Below are the change in volume per atom and distance to the site's neighbours of 9 point defects in crystals that contain scandium. They were calculated, not measured. The method was PET-OMAD-S+D3(BJ), and the program was UPET 0.3.1.

| crystal | crystal structure | defect | change in volume (%) | mean distance to neighbours (Å) |
|---|---|---|---|---|
| Sc2CdO4 | R3m | Zn-doped, cell of 28 atoms | -2.668 | 1.997 |
| Y3Sc2InN6 | P3m1 | Hf-doped, cell of 36 atoms | -1.198 | 2.221 |
| YSc2AlN4 | R3m | Zr-doped, cell of 32 atoms | -1.181 | 2.230 |
| YScInN3 | I4mm | 3.7% O | -0.012 | 2.361 |
| ScAlIn2N4 | Pm | 12.5% O | 0.086 | 2.128 |
| Sc2Al2In3N7 | R3m | 4.76% O | 0.198 | 2.260 |
| Sc2AlInN4 | P2/m | Pb-doped, cell of 32 atoms | 1.137 | 2.259 |
| ScAuSn | half-Heusler | 12.5% Y | 1.402 | 2.811 |
| Ba2ScNbO6 | Fm-3m | 8.33% Cl | 5.610 | 2.372 |

The largest change in volume per atom in the table belongs to Ba2ScNbO6 with 8.33% Cl, with 5.610 %. The smallest belongs to Zn-doped Sc2CdO4, with -2.668 %. Crystals with a larger distance to the site's neighbours mostly have a larger change in volume per atom as well. Zr-doped YSc2AlN4 and ScAlIn2N4 with 12.5% O go against this tendency. Zr-doped YSc2AlN4 has the larger distance to the site's neighbours, 2.230 Å against 2.128 Å. Yet its change in volume per atom is smaller, -1.181 % against 0.086 %. Compare YScInN3 with 3.7% O with Ba2ScNbO6 with 8.33% Cl. Their distances to the site's neighbours nearly match, 2.361 Å against 2.372 Å. Their changes in volume per atom, -0.012 % and 5.610 %, are clearly apart.